Point defects in crystals that contain selenium: distance to the site's neighbours and maximum gap near the Fermi level

We ran rev-vdW-DF2 calculations in VASP on 9 point defects in crystals that contain selenium, and what you see in the table are the resulting distance to the site's neighbours and maximum gap near the Fermi level.

```json
[
  {"crystal": "W2SeS3", "crystal structure": "P2_1/m", "defect": "8.33% N", "mean distance to neighbours (Å)": 2.0120, "max. gap near the Fermi level (eV)": 0.252},
  {"crystal": "WMoTe2Se2", "crystal structure": "P3m1", "defect": "12.5% As", "mean distance to neighbours (Å)": 2.5484, "max. gap near the Fermi level (eV)": 0.313},
  {"crystal": "SbSeI", "crystal structure": "Pnma", "defect": "8.33% Te", "mean distance to neighbours (Å)": 2.9871, "max. gap near the Fermi level (eV)": 1.021},
  {"crystal": "WSeS", "crystal structure": "P3m1", "defect": "8.33% As", "mean distance to neighbours (Å)": 2.5522, "max. gap near the Fermi level (eV)": 0.504},
  {"crystal": "WMo3Te4Se4", "crystal structure": "P3m1", "defect": "S-doped, cell of 48 atoms", "mean distance to neighbours (Å)": 2.4206, "max. gap near the Fermi level (eV)": 0.265},
  {"crystal": "HgSe", "crystal structure": "P3_221", "defect": "S-doped, cell of 24 atoms", "mean distance to neighbours (Å)": 2.4535, "max. gap near the Fermi level (eV)": 0.637},
  {"crystal": "Ge4Se3S", "crystal structure": "Pm", "defect": "6.25% Ga", "mean distance to neighbours (Å)": 2.5268, "max. gap near the Fermi level (eV)": 0.507},
  {"crystal": "W3MoSe8", "crystal structure": "P-6m2", "defect": "Te-doped, cell of 36 atoms", "mean distance to neighbours (Å)": 2.7205, "max. gap near the Fermi level (eV)": 0.789},
  {"crystal": "WMoTe3Se", "crystal structure": "P3m1", "defect": "Br-doped, cell of 24 atoms", "mean distance to neighbours (Å)": 2.6577, "max. gap near the Fermi level (eV)": 0.471}
]
```

Among these crystals, SbSeI with 8.33% Te has the largest maximum gap near the Fermi level, 1.021 eV, while W2SeS3 with 8.33% N has the smallest, 0.252 eV. So maximum gap near the Fermi level and distance to the site's neighbours tend to rise together, and a larger maximum gap near the Fermi level generally means a larger distance to the site's neighbours.

Not every crystal fits, though. S-doped HgSe has a maximum gap near the Fermi level of 0.637 eV against 0.471 eV for Br-doped WMoTe3Se, but its distance to the site's neighbours, at 2.4535 Å, is smaller than the 2.6577 Å of Br-doped WMoTe3Se. The 6 crystals that contain tungsten have a mean maximum gap near the Fermi level of 0.432 eV, and the rest have one of 0.722 eV.